# Calculated Poisson's ratio, bulk modulus and entropy at 298 K of crystals of space group Imm2

Each row holds one of 10 crystals of space group Imm2, together with its Poisson's ratio, bulk modulus and entropy at 298 K. The values come from PET-OMAD-S calculations run in UPET 0.3.1.

| crystal | Poisson's ratio | bulk modulus (GPa) | entropy at 298 K (J/(K·mol of atoms)) |
|---|---|---|---|
| AlGaInP3 | 0.29 | 74.55 | 27.58 |
| Ga2InSb3 | 0.29 | 45.36 | 41.37 |
| Al3Sb2P | 0.28 | 59.31 | 29.62 |
| B3Sb2As | 0.21 | 107.99 | 20.09 |
| Al2InP3 | 0.29 | 76.20 | 25.43 |
| In3Sb2P | 0.30 | 47.06 | 40.73 |
| SiC | 0.24 | 183.46 | 10.60 |
| B3P2N | 0.18 | 201.93 | 8.69 |
| Ga3Sb2P | 0.26 | 56.40 | 35.05 |
| Al2BP3 | 0.26 | 100.08 | 18.20 |

The highest Poisson's ratio in the table belongs to In3Sb2P, at 0.30, and the lowest to B3P2N, at 0.18. Across the table, a lower bulk modulus is mostly found in crystals whose Poisson's ratio is higher. Not every pair follows this. Al2InP3 has a higher Poisson's ratio than Ga3Sb2P, 0.29 against 0.26, yet its bulk modulus is higher: 76.20 GPa against 56.40 GPa.